## Table of density, formation energy and mean nearest-neighbour distance for crystals of the Cu3Au type

Calculations with PET-OMAD-S in UPET were carried out for 9 crystals of the Cu3Au type, and the resulting density, formation energy and mean nearest-neighbour distance are collected below.

| crystal | density (g/cm³) | formation energy (eV/atom) | mean nearest-neighbour distance (Å) |
|---|---|---|---|
| Ca3Li | 1.45 | 0.0548 | 3.719 |
| Sr3La | 3.61 | 0.2233 | 4.029 |
| Ca3Pb | 4.36 | −0.4170 | 3.532 |
| Al3Pb | 5.85 | 0.2780 | 3.069 |
| ScZr3 | 5.95 | 0.0031 | 3.156 |
| Zr3Si | 6.58 | −0.4825 | 2.997 |
| In3Rh | 9.64 | 0.0024 | 3.009 |
| V3Pt | 10.68 | −0.2436 | 2.675 |
| RhIr3 | 20.29 | −0.0083 | 2.699 |

Crystals with a larger mean nearest-neighbour distance tend to have a lower density, though not without exceptions. An exception is seen for Sr3La and Ca3Li: Sr3La has the larger mean nearest-neighbour distance of the two (4.029 Å against 3.719 Å), yet its density is higher (3.61 g/cm³ against 1.45 g/cm³). Nearly equal values of the mean nearest-neighbour distance are found for V3Pt and RhIr3 (2.675 Å, 2.699 Å), but the density is clearly different (10.68 g/cm³ against 20.29 g/cm³). For Sr3La, a mean nearest-neighbour distance of 4.029 Å is obtained, the largest in the table. The smallest, 2.675 Å, is obtained for V3Pt.